Mean nearest-neighbour distance, maximum zone-centre phonon frequency without LO shift and density of crystals that contain lanthanum from calculation

The following table summarizes the mean nearest-neighbour distance, maximum zone-centre phonon frequency without LO shift and density calculated for 6 crystals that contain lanthanum, where every calculation used PET-MAD-S 1.6 in UPET.

```
crystal,mean nearest-neighbour distance (Å),"max. phonon at Γ, no LO shift (cm⁻¹)",density (g/cm³)
LaAsTe3 (P2_1/m),2.7605,202,6.37
Cs2LaTlCl6 (Fm-3m),3.0586,272,3.49
LaAl2Ge2 (P-3m1),2.6667,296,5.01
LaCo2Si2 (I4/mmm),2.4344,380,6.51
LaAgSO (P4/nmm),2.5288,451,6.53
La4N3F3 (P2/m),2.4500,555,6.21
```

The maximum zone-centre phonon frequency without LO shift tends to decrease as the mean nearest-neighbour distance increases, so that crystals whose mean nearest-neighbour distance is larger mostly show a lower maximum zone-centre phonon frequency without LO shift. This trend does not hold for every pair, however. Of Cs2LaTlCl6 and LaAsTe3, Cs2LaTlCl6 has the larger mean nearest-neighbour distance (3.0586 Å against 2.7605 Å), yet its maximum zone-centre phonon frequency without LO shift (272 cm⁻¹) is higher than that of LaAsTe3 (202 cm⁻¹). While the mean nearest-neighbour distance hardly differs between LaCo2Si2 (2.4344 Å) and La4N3F3 (2.4500 Å), the maximum zone-centre phonon frequency without LO shift does, being 380 cm⁻¹ for the former and 555 cm⁻¹ for the latter. The highest maximum zone-centre phonon frequency without LO shift in the table is found for La4N3F3, at 555 cm⁻¹, and the lowest for LaAsTe3, at 202 cm⁻¹.